The formation energy and band gap of crystals that contain zinc

The table lists the formation energy and band gap of 12 crystals that contain zinc, calculated with PBEsol in GPAW 26.7.0.

| crystal | structure | formation energy (eV/atom) | band gap (eV) |
|---|---|---|---|
| Zn3AsP | P-6m2 | -0.079 | 0.00 |
| Zn2FeW | P4/mmm | 0.169 | 0.00 |
| ZnCu2SiTe4 | Aem2 | -0.091 | 0.00 |
| ZrZn3 | P6_3/mmc | -0.307 | 0.00 |
| Zn5Sb | R32 | 0.123 | 0.00 |
| Zn4Ag2AuPt | Pmmm | -0.222 | 0.00 |
| ScZn5 | P6/mmm | -0.229 | 0.00 |
| Zn3CdP8 | C222 | -0.158 | 0.79 |
| MgZn4O5 | Imm2 | -1.694 | 1.00 |
| K2Zn2O3 | P2_1/c | -1.405 | 1.46 |
| MgZn3S4 | P-43m | -0.966 | 2.29 |
| Zn3WN4 | Pmn2_1 | -0.324 | 2.52 |

Crystals with a higher formation energy tend to have a smaller band gap. Compared with ZrZn3, Zn3CdP8 has a higher formation energy, -0.158 eV/atom against -0.307 eV/atom, and nevertheless a larger band gap, 0.79 eV against 0.00 eV. Zn2FeW has the highest formation energy in the table at 0.169 eV/atom, while MgZn4O5 has the lowest at -1.694 eV/atom.